Each row is one of 9 point defects in crystals that contain sulfur. The outward shift of the neighbours, defect formation energy and maximum shift of a host atom come from calculations with r2SCAN+D3(BJ). The program was the unnamed code.

| crystal | crystal structure | defect | mean outward shift of neighbours (Å) | defect formation energy (eV) | max. shift of a host atom (Å) |
|---|---|---|---|---|---|
| Mo4Te3S5 | P3m1 | Te vacancy (site 1 of 3), cell of 35 atoms | -0.04 | 1.908 | 0.04 |
| TiSnS4 | P-3m1 | S vacancy (next to 3 Sn), cell of 23 atoms | -0.10 | 2.016 | 1.16 |
| Nb2SeS3 | P3m1 | S vacancy (site 4 of 6), cell of 35 atoms | 0.22 | 2.457 | 0.63 |
| Ta3NbSeS7 | P3m1 | S vacancy (site 6 of 7), cell of 35 atoms | 0.25 | 2.810 | 0.63 |
| WMo3S8 | Imm2 | S vacancy (site 2 of 4), cell of 23 atoms | -0.03 | 3.400 | 0.04 |
| Hf5Se9S | P3m1 | Se vacancy (site 5 of 9), cell of 44 atoms | 0.33 | 4.149 | 0.35 |
| W2MoSeS5 | – | W vacancy (next to 5 S and 1 Se), sheet, cell of 26 atoms | 0.02 | 6.713 | 0.25 |
| TaMoSeS3 | P3m1 | Mo vacancy, cell of 23 atoms | 0.07 | 6.970 | 0.08 |
| Hf3Se5S | Cm | Hf vacancy (next to 1 S and 5 Se), cell of 26 atoms | -0.04 | 8.249 | 0.21 |

The maximum shift of a host atom says little about the defect formation energy here. The two do not follow each other in any clear way.

These are neutral defects. The pure elements serve as the source and sink of atoms for their energies.